Calculated density and band gap for crystals that contain oxygen

This table holds density and band gap of 20 crystals that contain oxygen. Each value is an LDA result from the unnamed code. Calculated with LDA, band gaps are mostly smaller than measured.

```
crystal                    density (g/cm³)  band gap (eV)
Gd2MnRuO6 (Fm-3m)                      8.7           0.00
LaNbAlPbO6 (F-43m)                     8.0           0.00
SrCaHf4Sn2O12 (I4/mmm)                 7.8           2.78
Zr2SnPbO6 (Pmm2)                       7.2           1.51
Ba2TiMoO6 (Fm-3m)                      6.9           0.00
InGaZnO4 (R3m)                         6.6           1.32
V2NO (P4/mmm)                          6.5           0.00
SnSiO4 (Cmmm)                          6.0           2.41
BaSrTi2O6 (Amm2)                       5.8           1.94
Y2O3 (P-3m1)                           5.8           4.14
ScAlIn2O6 (Cm)                         5.8           2.52
Sr2CaRuO6 (I4/m)                       5.3           0.00
SrTiO3 (cubic perovskite)              5.3           1.85
MgAl2SnO6 (R32)                        5.2           1.70
MnO (I-4m2)                            5.2           0.00
SrTiSeO2 (Pmm2)                        4.9           1.09
KNbO3 (R3m)                            4.8           1.96
AgNO3 (R-3c)                           4.8           1.45
TiVO4 (Cmmm)                           4.6           0.00
SiGe3O8 (P3m1)                         2.7           3.62
```

The density ranges from 2.7 g/cm³ for SiGe3O8 to 8.7 g/cm³ for Gd2MnRuO6. Here the density varies without a clear connection to the band gap.